Calculated values only: layer spacing and mean nearest-neighbour distance of 14 sheets that contain tin, obtained with MACE 0.3.16 at the MACE-MPA-0+D3(BJ) level.

| crystal | form | layer spacing (Å) | mean nearest-neighbour distance (Å) |
|---|---|---|---|
| Sn3Se5S | 4 layers | 6.0444 | 2.67 |
| GeSn3Se8 | 2 layers | 6.0148 | 2.66 |
| SnSeS | 4 layers | 5.9747 | 2.63 |
| HfSnSe2S2 | 2 layers | 5.8386 | 2.60 |
| Sn2SeS3 | 2 layers | 5.6920 | 2.60 |
| Sn4SeS7 | 2 layers | 5.6142 | 2.59 |
| SnS2 | 4 layers | 5.6859 | 2.58 |
| ZrSnS4 | 2 layers | 5.6696 | 2.57 |
| ZrSn2S6 | 2 layers | 5.5740 | 2.57 |
| HfSn2S6 | 2 layers | 5.5727 | 2.56 |
| Hf4TiSnS12 | 2 layers | 5.6077 | 2.50 |
| SnPbO2 | 3 layers | 5.3766 | 2.28 |
| ZnSn3O4 | 2 layers | 4.7679 | 2.11 |
| FeSn2C6N6 | 2 layers | 5.7275 | 1.36 |

- Of all entries, Sn3Se5S has the largest layer spacing (6.0444 Å) and ZnSn3O4 the smallest (4.7679 Å).
- In general, mean nearest-neighbour distance and layer spacing go up together here, with a few departures.
- Compare ZrSn2S6 with FeSn2C6N6. The mean nearest-neighbour distance of ZrSn2S6 is 2.57 Å, that of FeSn2C6N6 1.36 Å, and yet the layer spacing of ZrSn2S6 (5.5740 Å) is smaller than that of FeSn2C6N6 (5.7275 Å).
- Splitting the table, the 6 crystals that contain selenium give a mean layer spacing of 5.8631 Å, and the remaining ones 5.4977 Å.